Listed here are the Poisson's ratio, minimum optical phonon frequency, maximum zone-centre phonon frequency without LO shift and bulk modulus of 9 crystals that contain tellurium. Each value was computed with Stillinger-Weber in LAMMPS 22 Jul 2025.

```
crystal       structure  Poisson's ratio  min. optical phonon at Γ (cm⁻¹)  max. phonon at Γ, no LO shift (cm⁻¹)  bulk modulus (GPa)
ZnHg4Te5           Imm2            0.344                               33                                   257               44.23
Cd5Te2Se2S         Imm2            0.273                               47                                   361               48.95
Cd6TeSe3S2         P3m1            0.259                               34                                   356               53.15
Zn4Hg2Te3Se3       P3m1            0.334                               25                                   313               59.24
Zn3Cd2Te2Se3        R3m            0.307                               34                                   312               59.84
Zn5Te4Se            I-4            0.324                               82                                   304               61.82
Zn2Cd2TeSeS2       Amm2            0.289                               75                                   420               67.43
Zn4TeSeS2            Cm            0.318                               80                                   439               84.65
Zn6TeS5            P3m1            0.354                               38                                   455              104.51
```

Of these crystals, Zn6TeS5 has the highest bulk modulus, at 104.51 GPa. ZnHg4Te5 has the lowest bulk modulus, at 44.23 GPa. Crystals with a higher bulk modulus mostly have a higher maximum zone-centre phonon frequency without LO shift too. This does not hold for Zn5Te4Se and Cd5Te2Se2S. Zn5Te4Se has the higher bulk modulus of the two, 61.82 GPa against 48.95 GPa. Its maximum zone-centre phonon frequency without LO shift of 304 cm⁻¹ is lower than the 361 cm⁻¹ of Cd5Te2Se2S.